**A table of elastic constant C12 and elastic constant C33 for crystals of two elements**

Below are the elastic constant C12 and elastic constant C33 of 14 crystals of two elements. They come from rVV10 calculations in the unnamed plane-wave code.

| crystal | structure | C12 (GPa) | C33 (GPa) |
|---|---|---|---|
| Se2C | rutile | 7 | 11 |
| PbI2 | P3m1 | 13 | 24 |
| PbBr2 | P3m1 | 15 | 21 |
| SbTe | P-3m1 | 20 | 46 |
| PbCl2 | P3m1 | 22 | 18 |
| CdCl2 | R-3m | 23 | 28 |
| MnCl2 | CdI2 type | 24 | 29 |
| SnSe2 | CdI2 type | 28 | 32 |
| NiCl2 | R-3m | 29 | 35 |
| CoCl2 | R-3m | 31 | 34 |
| GeS | R3m | 32 | 39 |
| Ta5Te2 | I4/mmm | 54 | 76 |
| NiS2 | P6_3mc | 64 | 50 |
| ReTe2 | P6_3/mmc | 73 | 48 |

The elastic constant C12 ranges from 7 GPa for Se2C to 73 GPa for ReTe2. Elastic constant C33 and elastic constant C12 mostly rise together. A higher elastic constant C33 usually comes with a higher elastic constant C12. Compare SbTe with SnSe2. The elastic constant C33 of SbTe is higher, at 46 GPa against 32 GPa. But its elastic constant C12 is lower, at 20 GPa against 28 GPa. The 3 crystals that contain tellurium have a mean elastic constant C12 of 49 GPa. The others have a mean of 26 GPa. In the series PbCl2 22 GPa, PbBr2 15 GPa, PbI2 13 GPa, one element moves down its group. The elastic constant C12 falls at each step.